**Table of band gaps for crystals of space group P3m1**

Calculations with HSE06 in PySCF 2.15.1 gave the band gaps of 16 crystals of space group P3m1. The table shows the results. All structures were first relaxed with PBEsol. The calculations here used those structures. The mean atomic mass comes from the chemical formula, not from the calculations.

```
crystal     band gap (eV)  mean atomic mass (u)
LaYO3                5.50                  55.2
ScGaInN3             2.69                  45.3
AlGa3AsP3            1.78                  50.5
Ga3As2P              1.55                  65.0
Al4SbAs3             1.20                  56.8
Zn2CdO3              1.17                  48.5
BaTiSe3              1.17                  84.4
ZnCdO2               1.08                  52.4
Al4Sb3As             0.87                  68.5
Cd2PI                0.77                  95.7
Cd2TeS               0.68                  96.1
AlInSbP              0.59                  73.6
Cd3TeSeS             0.56                  96.0
CdHgSeS              0.49                 106.0
Pb2SeS               0.25                 131.4
Zn2HgTe2Se           0.18                 110.9
```

Of all crystals here, LaYO3 has the largest band gap, with 5.50 eV. At the other end is Zn2HgTe2Se, with 0.18 eV. There is an inverse trend between the mean atomic mass and the band gap. Crystals with a higher mean atomic mass mostly show a smaller band gap. LaYO3 and Zn2CdO3 go against this trend. LaYO3 has the higher mean atomic mass of the two, 55.2 u against 48.5 u. Yet its band gap is larger: 5.50 eV against 1.17 eV. Among these crystals, 3 contain oxygen. Their mean band gap is 2.58 eV. For the rest it is 0.98 eV.